### Crystals that contain palladium compared by longitudinal speed of sound and elastic constant C44

Here we compare 16 crystals that contain palladium by their longitudinal speed of sound and elastic constant C44. The values are not measured but calculated, with PBEsol in GPAW.

| crystal | longitudinal speed of sound (km/s) | C44 (GPa) |
|---|---|---|
| K2PdF6 (Fm-3m) | 3.04 | 9 |
| Li3Pd (I4/mmm) | 3.81 | 32 |
| YPd3 (Cu3Au type) | 4.78 | 80 |
| AlPd3 (Cu3Au type) | 5.28 | 98 |
| ScPd3 (Cu3Au type) | 5.18 | 97 |
| LaPd3 (Cu3Au type) | 4.36 | 58 |
| SrPd2O6 (P-31m) | 5.11 | 36 |
| VPd3 (Cu3Au type) | 5.63 | 128 |
| Au3Pd (P-6m2) | 3.62 | 26 |
| ZrPdSn (half-Heusler) | 5.07 | 69 |
| ScPdSb (half-Heusler) | 4.97 | 61 |
| MgPd3 (Cu3Au type) | 4.75 | 76 |
| CoPd3 (Cu3Au type) | 5.23 | 114 |
| YPdBi (half-Heusler) | 3.99 | 44 |
| AlPd (CsCl type) | 5.60 | 89 |
| LiPd (CsCl type) | 4.14 | 50 |

Of all the crystals listed, VPd3 has the highest elastic constant C44 (128 GPa) and K2PdF6 the lowest (9 GPa). Crystals with a higher elastic constant C44 mostly have a higher longitudinal speed of sound as well. The tendency has exceptions. One is MgPd3, which has a higher elastic constant C44 than SrPd2O6 (76 GPa against 36 GPa) but a longitudinal speed of sound of 4.75 km/s, lower than the 5.11 km/s of SrPd2O6.